**C-axis lattice thermal conductivity at 300 K and mean nearest-neighbour distance across crystals of space group R3m that contain tellurium**

The numbers below are calculated, not measured. They give c-axis lattice thermal conductivity at 300 K and mean nearest-neighbour distance for 7 crystals of space group R3m that contain tellurium, from PBEsol runs in VASP 6.6.1.

```
crystal      c-axis lattice thermal conductivity at 300 K (W/(m K))  mean nearest-neighbour distance (Å)
GeTe                                                           3.33                                2.829
Mg2ZnCd2Te5                                                    3.48                                2.743
Cd5Te2Se3                                                      3.73                                2.670
Cd2TeS                                                         4.11                                2.622
MgTe                                                           7.70                                2.788
Zn2TeS                                                         8.88                                2.400
CuGeAsTe                                                      10.10                                2.427
```

Mean nearest-neighbour distance and c-axis lattice thermal conductivity at 300 K tend to go opposite ways. Where the mean nearest-neighbour distance is larger, the c-axis lattice thermal conductivity at 300 K is usually lower. MgTe and Cd5Te2Se3 go against this. MgTe has the larger mean nearest-neighbour distance of the two (2.788 Å against 2.670 Å), but its c-axis lattice thermal conductivity at 300 K is higher: 7.70 W/(m K) against 3.73 W/(m K).